**The elastic constant C44, lattice parameter c, linear thermal expansion coefficient at 300 K and maximum zone-centre phonon frequency without LO shift of crystals of space group I4_1/a that contain oxygen**

Listed below are 11 crystals of space group I4_1/a that contain oxygen with their elastic constant C44, lattice parameter c, linear thermal expansion coefficient at 300 K and maximum zone-centre phonon frequency without LO shift, each worked out in UPET with PET-OMAD-S.

| crystal | C44 (GPa) | c (Å) | linear thermal expansion at 300 K (×10⁻⁶/K) | max. phonon at Γ, no LO shift (cm⁻¹) |
|---|---|---|---|---|
| KTcO4 | 11.89 | 12.633 | 43 | 922.7 |
| WPbO4 | 21.24 | 11.937 | 15 | 887.4 |
| MoPbO4 | 24.07 | 11.990 | 16 | 848.4 |
| BaWO4 | 26.12 | 12.568 | 12 | 909.9 |
| SrWO4 | 29.81 | 11.830 | 12 | 905.5 |
| CaMoO4 | 32.68 | 11.312 | 14 | 862.5 |
| GeSnO4 | 32.74 | 10.682 | 8 | 762.1 |
| SrMoO4 | 32.93 | 11.896 | 13 | 871.6 |
| BiVO4 | 46.41 | 11.560 | 12 | 795.7 |
| SnSiO4 | 51.59 | 10.695 | 7 | 881.3 |
| HfGeO4 | 77.75 | 10.454 | 5 | 766.3 |

The lattice parameter c and the maximum zone-centre phonon frequency without LO shift mostly go up together in this table: a larger lattice parameter c usually comes with a higher maximum zone-centre phonon frequency without LO shift. Not all crystals follow this pattern. The lattice parameter c is larger for MoPbO4 (11.990 Å) than for SrWO4 (11.830 Å), whereas the maximum zone-centre phonon frequency without LO shift of MoPbO4 (848.4 cm⁻¹) is lower than that of SrWO4 (905.5 cm⁻¹). Comparing BiVO4 with SnSiO4 gives a further exception. Although BiVO4 has the larger lattice parameter c of the two (11.560 Å versus 10.695 Å), its maximum zone-centre phonon frequency without LO shift is lower: 795.7 cm⁻¹ for BiVO4 and 881.3 cm⁻¹ for SnSiO4.